## Distance to the site's neighbours and change in volume per atom of point defects in crystals that contain zinc

We calculate the distance to the site's neighbours and change in volume per atom of 15 point defects in crystals that contain zinc with MACE-MPA-0 in MACE 0.3.16, and the following table reports the results.

| crystal | crystal structure | defect | mean distance to neighbours (Å) | change in volume (%) |
|---|---|---|---|---|
| ZnSiN2 | R3m | 25% B | 1.416 | -4.644 |
| Zn4Cd4Te5Se3 | Pm | 25% Ga | 2.781 | -0.868 |
| Zn2Cu5 | R-3m | 25% Mn | 2.617 | -0.390 |
| Mg3ZnO4 | Cmmm | Li-doped, cell of 48 atoms | 2.196 | -0.245 |
| ZnCu | CsCl type | 6.25% Li | 2.571 | -0.107 |
| InGaZnO4 | R3m | N-doped, cell of 28 atoms | 2.108 | 0.242 |
| ZnPt3 | Cu3Au type | Au-doped, cell of 32 atoms | 2.802 | 0.484 |
| ZnAl6SiN8 | Pm | O-doped, cell of 32 atoms | 2.036 | 0.680 |
| Mg2Zn3O5 | Imm2 | 10% N | 1.986 | 0.687 |
| HgZnTe2 | P6_3mc | Al-doped, cell of 32 atoms | 2.721 | 0.882 |
| ZnSnO3 | R3c | In-doped, cell of 40 atoms | 2.116 | 1.634 |
| MgZnCd2S4 | P3m1 | Sb-doped, cell of 32 atoms | 2.688 | 2.317 |
| Mg6ZnSnO8 | C2/m | 8.33% Al | 1.954 | 2.743 |
| ZnAl2O4 | spinel | P-doped, cell of 28 atoms | 2.229 | 4.730 |
| Mg6ZnCrO8 | P4/mmm | P-doped, cell of 32 atoms | 2.307 | 5.418 |

Au-doped ZnPt3 shows the largest distance to the site's neighbours in the table (2.802 Å), while ZnSiN2 with 25% B shows the smallest (1.416 Å). The data reveal no systematic link between the distance to the site's neighbours and the change in volume per atom. Li-doped Mg3ZnO4 and P-doped ZnAl2O4 have nearly the same distance to the site's neighbours, 2.196 Å and 2.229 Å, yet their change in volume per atom differs clearly: -0.245 % against 4.730 %.